The table below lists the effective hole mass and Debye temperature of 6 crystals that contain vanadium. I calculate all values with r2SCAN in the unnamed code.

```
crystal        structure  hole mass (mₑ)  elastic Debye temperature (K)
VFeBi       half-Heusler            1.06                         239.52
V4Fe4Bi3Sb         P-43m            1.03                         268.07
ScVPb2O6            Amm2            0.59                         310.86
V4Fe4BiSb3         P-43m            1.19                         347.24
Lu2VAsO8           I-4m2            5.65                         442.22
Ca3VO4             Pm-3m            3.94                         680.74
```

Ca3VO4 has the highest Debye temperature in the table, 680.74 K, and VFeBi the lowest, 239.52 K. The effective hole mass and the Debye temperature mostly go together. A larger effective hole mass usually comes with a higher Debye temperature. VFeBi and ScVPb2O6 go against this: VFeBi has the larger effective hole mass (1.06 mₑ against 0.59 mₑ), yet its Debye temperature is lower, 239.52 K against 310.86 K. Of the crystals in the table, 3 contain oxygen. Their mean Debye temperature is 477.94 K, against 284.94 K for the others.